# Poisson's ratio, elastic constant C44 and longitudinal speed of sound of crystals that contain arsenic

For 14 crystals that contain arsenic, the Poisson's ratio, elastic constant C44 and longitudinal speed of sound given below were obtained from PBEsol calculations carried out in SIESTA.

\begin{tabular}{lrrrr}
\hline
crystal & structure & Poisson's ratio & C44 (GPa) & longitudinal speed of sound (km/s) \\
\hline
Cu3AsSe4 & P-43m & 0.390 & 24 & 4.2 \\
In4SbAs3 & P-43m & 0.301 & 31 & 3.9 \\
PbAs2O6 & P-31m & 0.301 & 49 & 5.5 \\
In2SbAs & P-4m2 & 0.298 & 29 & 3.7 \\
In3As2P & I-4m2 & 0.297 & 37 & 4.3 \\
Al3CuAs2Te2 & P-4m2 & 0.296 & 39 & 4.8 \\
AlInAs2 & P-4m2 & 0.284 & 42 & 4.8 \\
BaSrAsCl & P4/mmm & 0.266 & 12 & 3.9 \\
PtAs2 & Pa-3 & 0.257 & 66 & 4.9 \\
AlGa2As3 & I-4m2 & 0.254 & 53 & 5.2 \\
CaMg2As2 & P-3m1 & 0.217 & 43 & 5.5 \\
B2SbAs & P-4m2 & 0.164 & 117 & 6.6 \\
Li3As & P6\_3/mmc & 0.159 & 23 & 5.7 \\
BAs & zinc blende & 0.148 & 139 & 7.5 \\
\hline
\end{tabular}

With 0.390, Cu3AsSe4 has the highest Poisson's ratio of all entries, whereas the Poisson's ratio of BAs, 0.148, is the lowest. Longitudinal speed of sound and Poisson's ratio are negatively correlated in this set: crystals whose longitudinal speed of sound is higher mostly have a lower Poisson's ratio.

PbAs2O6 and BaSrAsCl run counter to this tendency. With 5.5 km/s, PbAs2O6 has a higher longitudinal speed of sound than BaSrAsCl with 3.9 km/s, but a higher Poisson's ratio: 0.301 compared with 0.266. The comparison of Cu3AsSe4 with In2SbAs also departs from the trend. Although the longitudinal speed of sound of Cu3AsSe4 is higher (4.2 km/s compared with 3.7 km/s), its Poisson's ratio of 0.390 is higher than the 0.298 found for In2SbAs.